**Density of states near the Fermi level and formation energy for a set of crystals that contain silicon**

The table below lists the calculated density of states near the Fermi level and formation energy of 14 crystals that contain silicon, obtained with PBEsol in VASP.

| crystal | DOS within 0.2 eV of the Fermi level (states/eV per atom) | formation energy (eV/atom) |
|---|---|---|
| Cd2MoSiO6 (Fm-3m) | 0.33 | -1.6644 |
| TiSiN2 (P4/nmm) | 0.39 | -1.0281 |
| HfCoNiSi2 (P4/nmm) | 0.53 | -0.8380 |
| TiPdSi2 (P2_1/m) | 0.34 | -0.5602 |
| Ta3Si5Ge (C2) | 0.34 | -0.5242 |
| ZrAgSi2 (P4/nmm) | 0.41 | -0.4578 |
| CoIrSi (P6_3/mmc) | 0.67 | -0.4521 |
| BaSi2 (CdI2 type) | 0.37 | -0.4355 |
| VCo2Si6 (P-3m1) | 0.39 | -0.4209 |
| La2ZnSi3Ge3 (Amm2) | 0.29 | -0.3993 |
| NbV3Si3Ge (Pm) | 0.56 | -0.3508 |
| CoWSi4 (P4/mmm) | 0.28 | -0.2933 |
| Pd2Si2Ge (I4/mmm) | 0.32 | -0.2838 |
| TiSiC2 (Pmm2) | 0.39 | 0.2653 |

The density of states near the Fermi level ranges from 0.28 states/eV per atom for CoWSi4 up to 0.67 states/eV per atom for CoIrSi. Within this table, density of states near the Fermi level and formation energy show no clear relation.